# Substitution energy, change in volume per atom and distance to the site's neighbours of nitrogen-doped crystals: calculated values

For each of 13 nitrogen-doped crystals, the substitution energy, change in volume per atom and distance to the site's neighbours were calculated with PET-OMat-S using UPET and are given in the table below.

<table>
<tr><th>crystal</th><th>crystal structure</th><th>defect</th><th>substitution energy (eV)</th><th>change in volume (%)</th><th>mean distance to neighbours (Å)</th></tr>
<tr><td>TaSiC2</td><td>P3m1</td><td>N-doped, cell of 36 atoms</td><td>-1.9</td><td>-0.534</td><td>2.032</td></tr>
<tr><td>SiC</td><td>rock salt</td><td>N-doped, cell of 54 atoms</td><td>-2.0</td><td>-0.178</td><td>2.073</td></tr>
<tr><td>Si3Sn2C5</td><td>P3m1</td><td>N-doped, cell of 30 atoms</td><td>-0.6</td><td>-0.451</td><td>2.007</td></tr>
<tr><td>ZnGaPS</td><td>R3m</td><td>N-doped, cell of 28 atoms</td><td>2.0</td><td>-3.276</td><td>1.992</td></tr>
<tr><td>Al4C3</td><td>R-3m</td><td>N-doped, cell of 28 atoms</td><td>-2.1</td><td>-0.995</td><td>2.047</td></tr>
<tr><td>NbWSi2C4</td><td>P3m1</td><td>N-doped, cell of 32 atoms</td><td>-1.5</td><td>-0.588</td><td>2.022</td></tr>
<tr><td>SiGe2Sn3</td><td>P3m1</td><td>N-doped, cell of 24 atoms</td><td>1.4</td><td>-3.905</td><td>2.286</td></tr>
<tr><td>Si5PbC6</td><td>P3m1</td><td>N-doped, cell of 36 atoms</td><td>-1.1</td><td>-0.647</td><td>1.952</td></tr>
<tr><td>Hf2Si3C5</td><td>P3m1</td><td>N-doped, cell of 30 atoms</td><td>-1.3</td><td>-0.789</td><td>1.983</td></tr>
<tr><td>MgCdSeS</td><td>Pmm2</td><td>N-doped, cell of 32 atoms</td><td>2.9</td><td>-2.735</td><td>2.115</td></tr>
<tr><td>C</td><td>diamond</td><td>N-doped, cell of 54 atoms</td><td>0.7</td><td>-0.206</td><td>1.561</td></tr>
<tr><td>Ta2NbC3</td><td>I4/mmm</td><td>N-doped, cell of 30 atoms</td><td>-0.9</td><td>-0.146</td><td>2.292</td></tr>
<tr><td>Nb2AlC</td><td>P6_3/mmc</td><td>N-doped, cell of 32 atoms</td><td>-0.8</td><td>-0.243</td><td>2.189</td></tr>
</table>

Of all entries, N-doped Ta2NbC3 has the largest distance to the site's neighbours (2.292 Å). The smallest belongs to N-doped C (1.561 Å). In this table, the change in volume per atom and the distance to the site's neighbours show no clear relation. Averaged over the 3 crystals that contain niobium, the distance to the site's neighbours is 2.168 Å. Over the remaining crystals it is 2.005 Å. The energies given are for neutral defects. Atoms added or removed are exchanged with the pure elements.